# Molybdenum-doped crystals: density of states near the Fermi level and substitution energy

Values of density of states near the Fermi level and substitution energy are given for 9 molybdenum-doped crystals. All were calculated with PBEsol in GPAW.

| crystal | crystal structure | defect | DOS within 0.4 eV of the Fermi level (states/eV per atom) | substitution energy (eV) |
|---|---|---|---|---|
| W | bcc | Mo-doped, cell of 32 atoms | 0.47 | −0.01 |
| Hf2S | P6_3/mmc | Mo-doped, cell of 24 atoms | 0.57 | 1.80 |
| TiAl2 | I4_1/amd | Mo-doped, cell of 24 atoms | 0.50 | 0.84 |
| TaNbN | P3m1 | Mo-doped, cell of 27 atoms | 0.44 | 1.05 |
| TaNb2CN2 | P-6m2 | Mo-doped, cell of 24 atoms | 0.34 | 0.41 |
| TaNb2C3 | P-3m1 | Mo-doped, cell of 24 atoms | 0.34 | 1.46 |
| Ti2CrN3 | P-3m1 | Mo-doped, cell of 24 atoms | 0.45 | 2.98 |
| Ta2VC3 | Immm | Mo-doped, cell of 30 atoms | 0.43 | 1.33 |
| TaNbC2 | Cm | Mo-doped, cell of 24 atoms | 0.34 | 1.45 |

Averaged over the 4 crystals that contain carbon, the density of states near the Fermi level is 0.36 states/eV per atom. Over the others it is 0.49 states/eV per atom. No clear relation between density of states near the Fermi level and substitution energy is seen in this table. All defects are in the neutral charge state, and their energies are given for exchange of atoms with the pure elements.